# Electron affinity, ionisation energy and minimum direct gap for a set of films that contain selenium

The electron affinity, ionisation energy and minimum direct gap in this table were calculated for 13 films that contain selenium with r2SCAN. The calculations were run in VASP. The calculations start from structures that had been relaxed beforehand with PBE.

```
crystal               crystal structure                     film  electron affinity (eV)  ionisation energy (eV)  minimum direct gap (eV)
Sr3Cd3Ge3Te8Se4(100)                  –  13 Å, Se at the surface                   4.671                     5.6                      1.0
GaCuSeS(010)                         Cc                    7.8 Å                   3.967                     5.4                      1.4
Pb5SeS4(100)                       Immm                    8.6 Å                   3.391                     4.8                      1.7
Be3Se2O(11-20)                        –   11 Å, O at the surface                   1.620                     5.4                      3.8
Zr3Se2O4(100)                         –   7 Å, Se at the surface                   5.262                     5.7                      0.5
Ca2Zn2SeS3(11-20)                  P3m1                    8.3 Å                   2.545                     5.4                      2.9
SnSe(001)                     rock salt                    6.0 Å                   3.329                     4.3                      1.0
Na2Se(110)                            –  10 Å, Na at the surface                   2.245                     4.8                      2.6
SnPbSe2(100)                     P4/nmm                    4.3 Å                   3.390                     4.9                      1.7
Zn4CdSe5(11-20)                     R3m                    6.2 Å                   3.782                     6.0                      2.2
ZnCdSeS(11-20)                     P3m1                    6.1 Å                   3.759                     6.2                      2.4
CuBiSeO(100)                     P4/nmm                    7.9 Å                   3.709                     4.4                      0.7
Bi2SeO2(101)                     I4/mmm                    3.7 Å                   3.411                     5.3                      2.2
```

Of all entries, Zr3Se2O4(100) has the smallest minimum direct gap at 0.5 eV, and Be3Se2O(11-20) the largest at 3.8 eV. Crystals with a larger minimum direct gap mostly have a smaller electron affinity. Not every pair follows the pattern. For Zn4CdSe5(11-20) and SnSe(001), the minimum direct gaps are 2.2 eV and 1.0 eV, so Zn4CdSe5(11-20) has the larger minimum direct gap, yet the electron affinities are 3.782 eV and 3.329 eV, and the electron affinity of Zn4CdSe5(11-20) is the larger one. For the 3 crystals in the table that contain zinc, the mean minimum direct gap comes to 2.5 eV. The remaining crystals have a mean of 1.7 eV.